## Table of maximum zone-centre phonon frequency without LO shift, Debye temperature and shear modulus for crystals that contain magnesium

The table lists the maximum zone-centre phonon frequency without LO shift, Debye temperature and shear modulus of 8 crystals that contain magnesium, calculated with rigid-ion Morse in LAMMPS.

```
crystal     structure  max. phonon at Γ, no LO shift (cm⁻¹)  elastic Debye temperature (K)  shear modulus (GPa)
Mg3ZnSn2O8       R-3m                                   833                         456.65                   49
Mg3Al2O6          R3m                                   819                         480.16                   31
Mg2ZrO4          Imma                                   808                         566.40                   61
Mg4ZrGeO8        C2/m                                   861                         590.54                   65
Ca2MgO3         P-3m1                                   626                         618.79                   64
Mg2TiSiO6          Cm                                   881                         650.48                   63
MgZnO2           R-3m                                   706                         696.62                  107
Mg4Zn3O7          R3m                                   722                         711.24                  106
```

A higher Debye temperature tends to go with a higher shear modulus. Not all crystals follow this. Mg2TiSiO6 has a higher Debye temperature than Mg4ZrGeO8 (650.48 K against 590.54 K) but a lower shear modulus (63 GPa against 65 GPa).